Below are 9 crystals of space group Amm2. For each one the table gives the maximum atomic spin moment and density of states near the Fermi level, as calculated with PBEsol in VASP. Structure relaxation was done separately, with PBE, ahead of the calculations reported here.

```
crystal,max. spin moment of an atom (μB),DOS within 0.2 eV of the Fermi level (states/eV per atom)
MnFeCoPd,3.544,0.905
MnFeCoPt,3.505,0.815
MnFeCoNi,3.217,0.954
Co9Ag,1.695,0.827
Co9Cu,1.624,0.808
MgFeSn2H6,1.590,0.278
Co2Cu3AgSn2,0.843,0.717
VMoO5,0.480,0.367
TiAl2CoPt2,0.000,0.760
```

At the top end of the maximum atomic spin moment range sits MnFeCoPd with 3.544 μB, and at the bottom end sits TiAl2CoPt2 with 0.000 μB. There is a general tendency for the maximum atomic spin moment to be larger in crystals whose density of states near the Fermi level is higher. Exceptions exist. For TiAl2CoPt2, the density of states near the Fermi level is 0.760 states/eV per atom and the maximum atomic spin moment 0.000 μB, for MgFeSn2H6 they are 0.278 states/eV per atom and 1.590 μB, so the density of states near the Fermi level of TiAl2CoPt2 is higher while its maximum atomic spin moment is smaller.